For 15 films that contain aluminium, the table gives the ionisation energy, electron affinity and band gap. These values come from calculations with TPSS, carried out in VASP. For the structures themselves we relied on a previous relaxation with PBE.

```
crystal,crystal structure,film,ionisation energy (eV),electron affinity (eV),band gap (eV)
ScAlN2(001),–,"9 Å, Al at the surface",5.36,4.803,0.56
AlInCdO4(11-20),R3m,8.4 Å,5.79,4.522,1.27
AlGaIn2N4(11-20),P3m1,5.1 Å,5.13,4.450,0.68
Al2AsP(11-20),R3m,11.9 Å,5.55,4.364,1.19
Al2GaSb3(010),Imm2,19.8 Å,4.73,4.052,0.67
AlGaInAs3(100),Imm2,8.3 Å,5.02,3.928,1.09
Al2Ga4Sb4AsP(010),–,"9 Å, P at the surface",4.70,3.927,0.77
AlGa2Sb2As(010),–,"9 Å, As at the surface",4.68,3.900,0.78
AlSb(11-20),wurtzite,8.8 Å,5.10,3.745,1.36
AlP(110),zinc blende,3.9 Å,6.10,3.663,2.44
GaAlN2(100),–,"10 Å, Al at the surface",5.83,3.431,2.40
TaAlO4(001),C2/m,18.6 Å,6.86,3.012,3.85
Al2Ga3SbN6(100),–,"10 Å, Sb at the surface",5.14,2.849,2.29
Al2O3(100),C2/m,17.4 Å,6.85,2.516,4.34
LiAlO2(11-20),R-3m,12.7 Å,5.86,2.076,3.79
```

On the whole, crystals with a larger band gap have a smaller electron affinity, though there are exceptions. One exception is AlInCdO4(11-20) compared with Al2Ga4Sb4AsP(010). Although the band gap of AlInCdO4(11-20) is larger, at 1.27 eV against 0.77 eV, its electron affinity of 4.522 eV is larger than the 3.927 eV of Al2Ga4Sb4AsP(010). The largest band gap in the table belongs to Al2O3(100), at 4.34 eV, and the smallest to ScAlN2(001), at 0.56 eV.